Calculations with MACE-MPA-0 in MACE gave the formation energy and Young's modulus of 19 crystals that contain sodium. The table shows the results.

```
crystal              formation energy (eV/atom)  Young's modulus (GPa)
Na2NbSbO6 (P4/mmm)                       -2.110                    252
NaLaZrTiO6 (P2/m)                        -3.194                    229
Na2AlGaSi4O12 (C2)                       -2.754                    177
Na2Al3AgO6 (C2/m)                        -2.392                    173
NaTiTa2O6 (Fm-3m)                        -2.440                    171
NaLaNb2O6 (P4/mmm)                       -2.777                    152
NaLaRu2O6 (Amm2)                         -1.813                    150
Na2Ga2SiGe3O12 (P1)                      -2.089                    128
NaNbO3 (R3c)                             -2.586                    106
NaNb2AgO6 (R3)                           -2.257                     91
KNaLi6Pb2O8 (P1)                         -1.644                     75
BaNa2S2 (P-3m1)                          -1.475                     56
Na3Al2AgB2S8 (C2)                        -0.833                     55
Na4PtO4 (I4/m)                           -1.300                     45
Na2SnBiAsS6 (P3)                         -0.552                     26
Na3LiO2 (Ibam)                           -1.224                     24
KNa2AgO2 (I4mm)                          -1.092                     20
Na6Te5O (P31m)                           -0.831                     15
Na6SbPS8 (P-4)                           -0.838                     13
```

The lowest formation energy belongs to NaLaZrTiO6 (-3.194 eV/atom). The highest belongs to Na2SnBiAsS6 (-0.552 eV/atom). Crystals with a higher Young's modulus mostly have a lower formation energy. An exception is Na2NbSbO6. Its Young's modulus of 252 GPa is higher than the 152 GPa of NaLaNb2O6. Its formation energy of -2.110 eV/atom is higher than the -2.777 eV/atom of NaLaNb2O6.